This table summarises the distance to the site's neighbours, substitution energy and change in volume per atom of 8 mercury-doped crystals. Each value comes from a SevenNet-0 calculation run in SevenNet.

| crystal | crystal structure | defect | mean distance to neighbours (Å) | substitution energy (eV) | change in volume (%) |
|---|---|---|---|---|---|
| AlInCdO4 | R3m | Hg-doped, +1.5% biaxial strain in the (0001) plane, cell of 28 atoms | 2.36 | 4.0 | 0.648 |
| Ga4In2Sb5P | Pm | Hg-doped, cell of 24 atoms | 2.79 | 0.3 | -0.508 |
| TiGaCu6 | P4/mmm | Hg-doped, cell of 32 atoms | 2.70 | 1.1 | 2.104 |
| Cd4TeSe2S | P3m1 | Hg-doped, cell of 32 atoms | 2.69 | 0.9 | 0.233 |
| Li2TaNbO6 | R3 | Hg-doped, cell of 40 atoms | 2.48 | 4.5 | 3.569 |
| BaCd11 | I4_1/amd | Hg-doped, cell of 24 atoms | 3.30 | 0.0 | 0.446 |
| GaAlP2 | P-4m2 | Hg-doped, cell of 32 atoms | 2.54 | 1.4 | 1.387 |
| GaInSbAs | R3m | Hg-doped, cell of 28 atoms | 2.72 | 0.6 | -0.132 |

In terms of change in volume per atom, the extremes are Hg-doped Li2TaNbO6 (3.569 %) and Hg-doped Ga4In2Sb5P (-0.508 %). Crystals with a larger change in volume per atom generally have a higher substitution energy as well, although the trend is not without exceptions. The tendency does not hold for Hg-doped TiGaCu6 and Hg-doped AlInCdO4. The change in volume per atom is 2.104 % for Hg-doped TiGaCu6 and 0.648 % for Hg-doped AlInCdO4, while the substitution energy is 1.1 eV and 4.0 eV respectively, so the substitution energy of Hg-doped TiGaCu6 is lower. The 3 crystals that contain indium have a mean change in volume per atom of 0.003 %, compared with 1.548 % for the rest.

All defects are treated as neutral. Their energies refer to atoms exchanged with the pure elements.